The elastic constant C13 and elastic constant C12 of 17 crystals of three elements were computed at the PBEsol level with the unnamed plane-wave code. The table below gives the results.

| crystal | C13 (GPa) | C12 (GPa) |
|---|---|---|
| HfSnS4 (I-4) | 13.7 | 2 |
| PdSnBr6 (R-3) | 19.1 | 12 |
| SrB2C2 (I4/mcm) | 25.4 | 197 |
| ThNa2F6 (P-62m) | 32.1 | 42 |
| Ba3Bi2O6 (I4/mmm) | 35.2 | 42 |
| BeCd2Se3 (P3m1) | 41.3 | 40 |
| Zn4CdS5 (R3m) | 46.7 | 52 |
| Cd5Se2S3 (I-4m2) | 51.2 | 36 |
| Li7SbO6 (R3) | 59.0 | 58 |
| HfSiS4 (I4_1/amd) | 63.1 | 32 |
| CuAu2Sn3 (P-3m1) | 63.9 | 82 |
| CuAgGe2 (P-3m1) | 64.2 | 89 |
| Zr5Al2C3 (R-3m) | 72.9 | 75 |
| CoAuSn (I4/mmm) | 100.7 | 103 |
| TaNiGe (P6_3mc) | 119.8 | 142 |
| V2AlFe3 (P4/mmm) | 152.7 | 163 |
| Fe6Si2B (P-62m) | 171.7 | 185 |

Crystals with a higher elastic constant C12 mostly had a higher elastic constant C13 as well. SrB2C2 and HfSiS4 went against this tendency. SrB2C2 had the higher elastic constant C12 (197 GPa against 32 GPa), yet its elastic constant C13 (25.4 GPa) was lower than that of HfSiS4 (63.1 GPa). SrB2C2 had the highest elastic constant C12, at 197 GPa, and HfSnS4 the lowest, at 2 GPa.